The volume per atom and effective electron mass of crystals that contain copper

The following table gives the volume per atom and effective electron mass of 7 crystals that contain copper. Every value in it was calculated with PBE in VASP.

\begin{tabular}{lrrr}
\hline
crystal & structure & volume per atom (Å³) & electron mass (mₑ) \\
\hline
CuAuI2 & P3m1 & 31.269 & 0.07 \\
AlGaCu2O4 & C2/m & 10.853 & 0.51 \\
CsCuCl2 & Cmcm & 28.517 & 0.36 \\
Cu6TeSCl2 & C2 & 18.712 & 0.20 \\
Cu2IBr & Pmc2\_1 & 25.801 & 0.15 \\
LaCuTeO & P4/nmm & 20.682 & 0.47 \\
GaCuW2O8 & P2 & 11.123 & 1.62 \\
\hline
\end{tabular}

On the whole, crystals with a larger volume per atom have a smaller effective electron mass, though the rule is not strict. I would point to CsCuCl2 and Cu6TeSCl2 as a case that goes against this. Although CsCuCl2 has the larger volume per atom (28.517 Å³, compared with 18.712 Å³), its effective electron mass (0.36 mₑ) is larger than that of Cu6TeSCl2 (0.20 mₑ). Of the crystals in the table, 3 contain oxygen. Their mean volume per atom is 14.219 Å³, against 26.075 Å³ for the remaining ones.